### Crystals of three elements, calculated maximum atomic spin moment and density of states near the Fermi level

The 16 crystals of three elements in the table come with their maximum atomic spin moment and density of states near the Fermi level. These are PBE+D3(BJ) results from VASP.

```
crystal    structure  max. spin moment of an atom (μB)  DOS within 0.2 eV of the Fermi level (states/eV per atom)
HfVSe4         P-3m1                               1.2                                                       0.36
VPBr            P3m1                               0.9                                                       0.70
VAlTe4          P2/m                               1.1                                                       0.61
ScVF6          P-31m                               1.8                                                       0.83
NbVTe4         P-6m2                               0.9                                                       0.71
TiPSe3           R-3                               0.8                                                       0.46
CdNiO4          Amm2                               0.2                                                       0.51
Mn2Sb2Te5      P-3m1                               4.1                                                       0.28
VBiSe4            Cm                               0.3                                                       0.55
Re2Te3Se        P3m1                               0.6                                                       0.88
V2TeS3          P3m1                               0.8                                                       0.60
TaFeS4          P3m1                               1.6                                                       0.58
HfVSe4          C2/m                               1.2                                                       0.48
CoNiO4          P2/m                               0.7                                                       0.48
TiPtTe4         P2/m                               0.2                                                       0.58
HfVTe4          P2/m                               1.4                                                       0.49
```

The maximum atomic spin moment does not follow the density of states near the Fermi level in any obvious way. Re2Te3Se has the highest density of states near the Fermi level here (0.88 states/eV per atom). Mn2Sb2Te5 has the lowest (0.28 states/eV per atom). Averaged over the 3 crystals that contain hafnium, the density of states near the Fermi level is 0.44 states/eV per atom. For the rest it is 0.60 states/eV per atom.